### Calculated elastic constant C12, net spin moment per atom, density and volume per atom of crystals that contain gadolinium

We calculated the elastic constant C12, net spin moment per atom, density and volume per atom of 13 crystals that contain gadolinium with PBEsol, using VASP 6.6.1, and the results are given below.

```
crystal     structure  C12 (GPa)  net moment per atom (μB)  density (g/cm³)  volume per atom (Å³)
GdMg        CsCl type         36                       3.8              5.6                  27.0
GdBrO          P4/nmm         35                       2.3              6.9                  20.4
GdY2N3          P-3m1         85                       1.2              7.2                  14.5
GdAs        rock salt         21                       3.5              7.9                  24.5
Gd2SeO2         P-3m1         85                       2.8              8.1                  17.5
GdZn        CsCl type         52                       3.7              8.4                  22.1
GdMn        CsCl type         38                       5.1              8.4                  21.1
Gd2O3           P-3m1        146                       2.8              8.7                  13.9
GdNiSb   half-Heusler         44                       2.3              8.9                  20.9
GdBi        rock salt         13                       3.5              9.8                  31.2
GdAuSn   half-Heusler         61                       2.3             10.5                  24.9
GdNiBi   half-Heusler         41                       2.3             10.6                  22.1
GdPt3      Cu3Au type        153                       1.8             18.2                  17.0
```

As a tendency, crystals with a higher elastic constant C12 showed a smaller volume per atom. A counterexample was GdAuSn compared with GdBrO. Its elastic constant C12 of 61 GPa exceeded the 35 GPa of GdBrO, but its volume per atom of 24.9 Å³ was larger than the 20.4 Å³ of GdBrO. At the top of the range in elastic constant C12 stood GdPt3 with 153 GPa, and at the bottom GdBi with 13 GPa.